This table collects calculated values of elastic constant C33 and Poisson's ratio for 16 crystals of space group P-6m2 that contain nitrogen. The calculations used r2SCAN as implemented in the unnamed code. The formula alone fixes the mean atomic mass listed in the table.

| crystal | C33 (GPa) | mean atomic mass (u) | Poisson's ratio |
|---|---|---|---|
| Ta4NbN5 | 853.1 | 88.7 | 0.2108 |
| TaNbN2 | 836.8 | 75.5 | 0.2142 |
| TiNbN2 | 788.9 | 42.2 | 0.2472 |
| WMo3N4 | 768.0 | 66.0 | 0.2381 |
| Ta2MoN3 | 751.3 | 83.3 | 0.2593 |
| TiMoN2 | 750.6 | 43.0 | 0.2173 |
| NbMo3N4 | 742.0 | 54.6 | 0.2360 |
| HfNb3N4 | 651.0 | 64.2 | 0.2427 |
| ZrTaNb2N4 | 644.4 | 64.3 | 0.2441 |
| HfNbN2 | 609.9 | 74.9 | 0.2564 |
| ZrHfNb2N4 | 600.1 | 63.9 | 0.2603 |
| ZrHf3N4 | 574.7 | 85.3 | 0.2415 |
| HfMo3N4 | 541.8 | 65.3 | 0.3069 |
| Mo2AsN | 528.0 | 70.2 | 0.2758 |
| HfMoN2 | 451.9 | 75.6 | 0.3032 |
| ZrMoN2 | 432.6 | 53.8 | 0.2896 |

The Poisson's ratio is highest for HfMo3N4 (0.3069). It is lowest for Ta4NbN5 (0.2108). The elastic constant C33 mostly falls as the Poisson's ratio rises.

Ta2MoN3 and ZrHf3N4 form an exception. The Poisson's ratio of Ta2MoN3 (0.2593) is higher than that of ZrHf3N4 (0.2415). Even so, the elastic constant C33 of Ta2MoN3 (751.3 GPa) is higher than that of ZrHf3N4 (574.7 GPa). Consider TiMoN2 0.2173, ZrMoN2 0.2896, HfMoN2 0.3032. These crystals differ in a single element from one group, and their Poisson's ratio grows with every step down the group. Averaged over the 8 crystals that contain niobium, the Poisson's ratio is 0.2390. For the remaining crystals the mean is 0.2665. With a Poisson's ratio of 0.2381, WMo3N4 is close to ZrHf3N4 at 0.2415. Its elastic constant C33 of 768.0 GPa, however, lies well apart from the 574.7 GPa of ZrHf3N4.